**Table of bulk modulus, longitudinal speed of sound and shear modulus for crystals of space group P6_3/m**

This table holds calculated values, not measured ones: the bulk modulus, longitudinal speed of sound and shear modulus of 8 crystals of space group P6_3/m, obtained with PET-MAD-S 1.6 in UPET.

| crystal | bulk modulus (GPa) | longitudinal speed of sound (km/s) | shear modulus (GPa) |
|---|---|---|---|
| BaMo3Te3 | 43.7 | 3.3 | 24.62 |
| Hf3Ru2 | 142.8 | 3.8 | 31.24 |
| Nb3S4 | 85.4 | 5.6 | 52.56 |
| Si3As3N | 77.8 | 5.9 | 38.23 |
| Ti3S4 | 70.8 | 6.3 | 49.80 |
| Ti4Al3 | 98.4 | 6.7 | 60.77 |
| Ge3N4 | 190.9 | 7.5 | 81.23 |
| Si3N4 | 236.9 | 11.2 | 122.65 |

A higher longitudinal speed of sound usually goes with a higher shear modulus here. Compare Si3As3N with Nb3S4. Although Si3As3N has the higher longitudinal speed of sound, 5.9 km/s against 5.6 km/s, its shear modulus of 38.23 GPa is lower than that of Nb3S4, 52.56 GPa. I find the highest longitudinal speed of sound for Si3N4, 11.2 km/s, and the lowest for BaMo3Te3, 3.3 km/s. The mean longitudinal speed of sound is 8.2 km/s for the 3 crystals that contain nitrogen and 5.1 km/s for all other crystals here.